## Crystals that contain magnesium: densities

We take 9 crystals that contain magnesium and compare their densities, calculated with PW91 using GPAW. The formula alone gives the mean atomic mass. It does not depend on the calculations.

```
crystal               density (g/cm³)  mean atomic mass (u)
Mg3P2 (Pn-3m)                    2.06                    27
LiMg (P4/mmm)                    1.27                    16
MgZn2CdO4 (Pm)                   5.20                    41
MgZnO2 (Pmc2_1)                  4.15                    30
MgPtO2 (R-3m)                    8.96                    63
MgCd (WC type)                   5.16                    68
Mg2Sn (antifluorite)             3.54                    56
MgZnO2 (P4/mmm)                  5.13                    30
Mg3AsP (Cmme)                    2.60                    36
```

Looking at density, the range runs from 1.27 g/cm³ for LiMg up to 8.96 g/cm³ for MgPtO2. As the mean atomic mass goes up, the density mostly goes up with it. Take Mg2Sn and MgZnO2 (P4/mmm): the mean atomic mass is higher for Mg2Sn (56 u against 30 u), but the density is lower (3.54 g/cm³ against 5.13 g/cm³). Why is Mg2Sn less dense than MgZnO2 (P4/mmm) when its atoms are heavier? Density is mean atomic mass over volume per atom. The volume per atom of Mg2Sn is 26.156 Å³, against 9.844 Å³ for MgZnO2 (P4/mmm), and that more than cancels the extra mass. Averaged over the 4 crystals that contain oxygen, the density is 5.86 g/cm³, against 2.93 g/cm³ for the rest.